# The density and volume per atom of crystals that contain selenium as calculated

For 10 crystals that contain selenium, the following table gives the density and volume per atom. These values come from calculations with PBE, carried out in VASP. Mean atomic mass is included for comparison, but it comes from the formula and not from the calculations.

```
crystal,structure,mean atomic mass (u),density (g/cm³),volume per atom (Å³)
Mg3CdSe2O2,P3m1,47,4.90,15.91
Be3Se4,F-43m,49,3.26,24.95
Al3SiSe4,Cm,53,4.30,20.49
GaSeF,Amm2,56,3.56,26.09
BeSe3,Cu3Au type,61,5.45,18.75
Zn2CdSe3,P6mm,80,5.30,25.09
Nb2PdSe5,P1,86,3.99,35.71
Cd3Se2S,P3m1,88,5.10,28.60
Nb2SnSe,P4/mmm,96,4.26,37.36
Sb3Se,Pm-3n,111,7.02,26.28
```

The volume per atom ranges from 15.91 Å³ for Mg3CdSe2O2 up to 37.36 Å³ for Nb2SnSe, so these two crystals mark the smallest and the largest volume per atom in the table. If we order the crystals by mean atomic mass, we see that those with a higher mean atomic mass mostly also have a larger volume per atom, though not in every case. A counterexample is provided by BeSe3, whose mean atomic mass of 61 u is higher than the 49 u of Be3Se4, while its volume per atom (18.75 Å³) is nevertheless smaller than the 24.95 Å³ of Be3Se4.